I calculated the transverse speed of sound and bulk modulus of 9 crystals of space group C2/m with PBEsol, using VASP, and the values are collected in the table below.

| crystal | transverse speed of sound (km/s) | bulk modulus (GPa) |
|---|---|---|
| Al3Cu | 3.14 | 100 |
| GeO2 | 3.89 | 179 |
| K3La2YTe6 | 1.85 | 28 |
| Na3Li3Br2Cl4 | 2.48 | 27 |
| Y2Sc2InN5 | 4.50 | 183 |
| Zn3SiGe2N6 | 3.98 | 225 |
| GeSn2Te4 | 1.48 | 36 |
| Na3In2CoO6 | 3.36 | 110 |
| TlBiTeSe | 1.60 | 38 |

- As far as I can see, bulk modulus and transverse speed of sound tend to rise together here.
- One case that goes against this is GeSn2Te4 and Na3Li3Br2Cl4: GeSn2Te4 has the higher bulk modulus of the two (36 GPa against 27 GPa), yet its transverse speed of sound of 1.48 km/s is lower than the 2.48 km/s of Na3Li3Br2Cl4.
- I get the highest bulk modulus for Zn3SiGe2N6 (225 GPa) and the lowest bulk modulus for Na3Li3Br2Cl4 (27 GPa).